### Crystals of space group I4/mmm: calculated Young's modulus, elastic constant C13, volume per atom and density

Below we give the Young's modulus, elastic constant C13, volume per atom and density for 16 crystals of space group I4/mmm, as calculated with PBEsol in VASP.

```
crystal	Young's modulus (GPa)	C13 (GPa)	volume per atom (Å³)	density (g/cm³)
ScZn2	119	71.34	16.41	5.93
CsAuBr3	18	4.43	32.90	5.75
ScAu2	144	102.09	17.83	13.63
CsAuI3	16	3.55	39.56	5.97
K3BrCl2	24	5.62	32.13	2.31
Zr3TiH8	83	117.11	8.46	5.39
LaNi2Si2	163	98.11	15.87	6.54
Ca2As	77	20.85	26.39	3.25
Mg6ZnO7	285	101.23	9.39	4.08
NbGe2	296	79.21	15.96	8.26
CsAuCl3	19	4.98	29.03	4.99
InCuAu2	56	137.04	16.58	14.33
Sc3GaN4	355	132.61	10.84	4.99
SrLi2Ga2	48	19.11	21.35	3.75
Zr2N2O	107	127.96	17.56	4.28
SrRu2As2	120	58.77	19.09	7.65
```

Sc3GaN4 has the highest Young's modulus in the table (355 GPa), and CsAuI3 has the lowest Young's modulus (16 GPa). The volume per atom and the Young's modulus run in opposite directions: where the volume per atom is larger, the Young's modulus is usually lower.

The trend does not hold for ScAu2 and Zr3TiH8. Although the volume per atom of ScAu2 is larger (17.83 Å³ against 8.46 Å³), its Young's modulus is higher (144 GPa against 83 GPa). The 3 crystals that contain caesium have a mean Young's modulus of 18 GPa, and the remaining ones a mean Young's modulus of 144 GPa. The Young's modulus drops steadily through CsAuCl3 19 GPa, CsAuBr3 18 GPa, CsAuI3 16 GPa, where a single element descends its group.